**Density of states near the Fermi level and Fermi velocity of crystals that contain platinum**

Below you'll find 17 crystals that contain platinum with their density of states near the Fermi level and Fermi velocity. These are calculated values. The method was LDA (VWN), run in FLEUR. The crystal structures had been relaxed beforehand with r2SCAN, a different method from the one used here. The mean atomic mass is not a result of the calculations. It follows from the formula.

```
crystal               DOS within 0.2 eV of the Fermi level (states/eV per atom)  mean atomic mass (u)  mean Fermi velocity (×10⁵ m/s)
Al3Pt (R-3m)                                                               0.30                 69.01                             7.0
Al2Pt (antifluorite)                                                       0.40                 83.01                             9.9
AlNiAgPt (Pmmm)                                                            0.28                 97.16                             3.9
AlCuAgPt (Pmmm)                                                            0.36                 98.37                             7.2
AlAgPtRh (Pmmm)                                                            0.79                108.21                             3.5
AlCuPt2 (P4/mmm)                                                           0.19                120.17                             6.3
FeNiPt2 (P4/mmm)                                                           1.00                126.17                             2.9
NiPt (P4/mmm)                                                              1.74                126.89                             2.9
CuAgPt2 (P4/mmm)                                                           0.86                140.39                             4.0
InCuPt2 (P4/mmm)                                                           0.27                142.13                             6.1
PtMo (Pmma)                                                                0.75                145.52                             3.7
PtRu (R-3m)                                                                1.42                148.07                             4.3
PtRu (P4/mmm)                                                              1.38                148.07                             4.7
PtRu (WC type)                                                             1.38                148.07                             3.6
PdPt (P4/mmm)                                                              1.92                150.75                             3.2
PtIrWMo (Pmm2)                                                             0.51                166.77                             5.3
HfPt (Cmcm)                                                                0.45                186.79                             4.3
```

The highest density of states near the Fermi level belongs to PdPt, with 1.92 states/eV per atom. The lowest belongs to AlCuPt2, with 0.19 states/eV per atom. Crystals with a higher density of states near the Fermi level mostly have a lower Fermi velocity. It is a tendency, not a strict rule.

PtRu (R-3m) is one case that doesn't fit. Its density of states near the Fermi level of 1.42 states/eV per atom is higher than the 0.79 states/eV per atom of AlAgPtRh. Its Fermi velocity of 4.3 ×10⁵ m/s is higher than the 3.5 ×10⁵ m/s of AlAgPtRh. A further case is PtIrWMo next to AlNiAgPt. The density of states near the Fermi level is 0.51 states/eV per atom for PtIrWMo and 0.28 states/eV per atom for AlNiAgPt, which makes it higher for PtIrWMo. The Fermi velocity of PtIrWMo, at 5.3 ×10⁵ m/s, is still higher than that of AlNiAgPt, at 3.9 ×10⁵ m/s. The 3 crystals that contain ruthenium have a mean density of states near the Fermi level of 1.39 states/eV per atom. The others average 0.70 states/eV per atom.